The density and mean nearest-neighbour distance given here for 10 crystals that contain germanium are computed values. They come from PET-MAD-S 1.6 calculations carried out with UPET. The column for mean atomic mass needs no calculation. The formula of each crystal determines it.

| crystal | structure | mean atomic mass (u) | density (g/cm³) | mean nearest-neighbour distance (Å) |
|---|---|---|---|---|
| Ge2Sb2S5 | Cm | 61 | 4.0 | 2.46 |
| Mo2SiGe3 | Amm2 | 73 | 8.3 | 2.63 |
| LaIr3Ge2 | P6/mmm | 143 | 13.4 | 2.64 |
| GeBiSbS4 | I-4m2 | 76 | 5.3 | 2.74 |
| CdGeP2 | I-42d | 62 | 4.6 | 2.40 |
| Ge2PbSe3 | P-3m1 | 98 | 6.6 | 2.88 |
| Ge6SnC | P3m1 | 71 | 5.6 | 2.30 |
| GeSb2Te4 | R-3m | 118 | 6.6 | 3.01 |
| Ge5Pb3 | Cm | 123 | 6.9 | 2.57 |
| Si3Ge5Sn2 | C2 | 68 | 4.7 | 2.45 |

- There is a tendency for mean atomic mass and mean nearest-neighbour distance to move in the same direction. Crystals with a higher mean atomic mass mostly show a larger mean nearest-neighbour distance.
- Ge6SnC and Ge2Sb2S5 run against this trend. Ge6SnC has the higher mean atomic mass (71 u against 61 u). Yet its mean nearest-neighbour distance is smaller, at 2.30 Å against 2.46 Å.
- The tendency also fails for Ge5Pb3 compared with GeBiSbS4. The mean atomic mass is 123 u for Ge5Pb3 and 76 u for GeBiSbS4, so Ge5Pb3 has the higher mean atomic mass. The mean nearest-neighbour distance is 2.57 Å for Ge5Pb3 and 2.74 Å for GeBiSbS4, so that of Ge5Pb3 is smaller.
- The mean nearest-neighbour distance of GeSb2Te4 is the largest in this set, at 3.01 Å. At the other end, Ge6SnC has a mean nearest-neighbour distance of 2.30 Å.